### Computed maximum atomic spin moment and density of states near the Fermi level in a set of crystals that contain manganese

Calculations with MS2 in VASP gave the maximum atomic spin moment and density of states near the Fermi level of 17 crystals that contain manganese, which are collected in the table. The crystal structures had been relaxed beforehand with a different method, PBE. The column for mean atomic mass is obtained from the formula of each crystal and not from the calculations.

| crystal | structure | mean atomic mass (u) | max. spin moment of an atom (μB) | DOS within 0.2 eV of the Fermi level (states/eV per atom) |
|---|---|---|---|---|
| MnIr3N | Pm-3m | 129.1 | 4.156 | 0.825 |
| Mn2PbSb | P-6m2 | 109.7 | 3.528 | 0.423 |
| Mn2Pb2AsP | P4mm | 105.0 | 3.408 | 0.525 |
| Mn2FeIr | Heusler | 89.5 | 3.243 | 0.597 |
| Mn3FeSb4 | P2/m | 88.5 | 3.495 | 0.448 |
| MnInNiSn | F-43m | 86.8 | 3.903 | 0.437 |
| MnNiGeSn | F-43m | 76.2 | 3.996 | 0.603 |
| Mn6GePb | P4/mmm | 76.2 | 2.904 | 0.614 |
| MnGaNiSn | F-43m | 75.5 | 3.815 | 0.369 |
| Mn6GeSn | P4/mmm | 65.1 | 2.519 | 0.658 |
| MnAlNiSn | F-43m | 64.8 | 3.621 | 0.518 |
| LaMn2Si2 | I4/mmm | 61.0 | 2.146 | 0.568 |
| CsMn2P2 | I4/mmm | 60.9 | 2.072 | 0.522 |
| MnFe2 | Cmmm | 55.5 | 2.396 | 0.751 |
| MnMoN2 | P-6m2 | 44.7 | 2.965 | 0.467 |
| Mn3FeP4 | Pm | 43.1 | 1.827 | 0.382 |
| MnCoB2 | Pmn2_1 | 33.9 | 1.931 | 0.429 |

As a tendency, the crystals whose maximum atomic spin moment is larger also show a higher mean atomic mass. Compared with Mn2FeIr, MnGaNiSn has a larger maximum atomic spin moment, 3.815 μB against 3.243 μB. Its mean atomic mass, however, is lower: 75.5 u against 89.5 u. Another exception is found for MnNiGeSn and Mn2Pb2AsP. Although MnNiGeSn has the larger maximum atomic spin moment (3.996 μB, against 3.408 μB for Mn2Pb2AsP), its mean atomic mass of 76.2 u is lower than that of Mn2Pb2AsP, which is 105.0 u.